### Band gap and formation energy for crystals of space group Cm

Listed here are 9 crystals of space group Cm with their band gap and formation energy. All values were calculated with r2SCAN in GPAW.

| crystal | band gap (eV) | formation energy (eV/atom) |
|---|---|---|
| CdCu2SiSeS3 | 1.22 | -0.60 |
| Sc2SiGeO7 | 5.00 | -3.07 |
| Zn2Cd3HgTe6 | 0.86 | -0.49 |
| CuAu2Sn3 | 0.00 | -0.09 |
| NbMo2Si5Ge | 0.00 | -0.38 |
| TaWMoP3 | 0.00 | -0.70 |
| Al4Sb2AsP | 0.88 | -0.42 |
| AlGa2InSbAs3 | 0.43 | -0.40 |
| Si3GeSnPb3 | 0.00 | 0.28 |

For formation energy, the extremes are Si3GeSnPb3 with 0.28 eV/atom and Sc2SiGeO7 with -3.07 eV/atom. Crystals with a higher formation energy mostly have a smaller band gap. One case against the tendency: Al4Sb2AsP, with a higher formation energy than TaWMoP3 (-0.42 eV/atom against -0.70 eV/atom), has a band gap of 0.88 eV, which is larger than the 0.00 eV of TaWMoP3.